This table records the band gap, formation energy and mean nearest-neighbour distance obtained for 13 crystals that contain calcium. All values were calculated with PBEsol in GPAW.

| crystal | structure | band gap (eV) | formation energy (eV/atom) | mean nearest-neighbour distance (Å) |
|---|---|---|---|---|
| CaZn2Pb2 | P4/nmm | 0.00 | -0.14 | 2.864 |
| CaAlCuSb2 | P3m1 | 0.00 | -0.38 | 2.693 |
| CaCd2BiAs | P3m1 | 0.00 | -0.43 | 2.854 |
| CaInAs | P6_3/mmc | 0.00 | -0.47 | 3.040 |
| CaCu2SnSe4 | I-42m | 0.30 | -0.61 | 2.495 |
| CaBe2As2 | P-3m1 | 0.58 | -0.63 | 2.438 |
| Ca2Sn | antifluorite | 0.62 | -0.64 | 3.235 |
| CaCo2O6 | P-31m | 0.00 | -1.32 | 1.884 |
| CaMoPb2O6 | Fm-3m | 1.70 | -1.84 | 2.138 |
| CaHfCuO4 | I4mm | 0.00 | -2.45 | 2.028 |
| CaTi2SnO6 | P4mm | 1.06 | -2.74 | 1.960 |
| Ca2ZrSnO6 | I4/m | 4.20 | -2.82 | 2.125 |
| RbKCa2F6 | Fm-3m | 6.36 | -3.43 | 2.395 |

As a tendency, the mean nearest-neighbour distance was larger for crystals with a higher formation energy. One exception was CaCo2O6: its formation energy was higher than that of RbKCa2F6 (-1.32 eV/atom against -3.43 eV/atom), yet its mean nearest-neighbour distance was smaller (1.884 Å against 2.395 Å). Ca2Sn had the largest mean nearest-neighbour distance in the table (3.235 Å), and CaCo2O6 had the smallest mean nearest-neighbour distance (1.884 Å). The formation energy of CaBe2As2 (-0.63 eV/atom) was close to that of Ca2Sn (-0.64 eV/atom). Their mean nearest-neighbour distance, however, was clearly different, at 2.438 Å and 3.235 Å.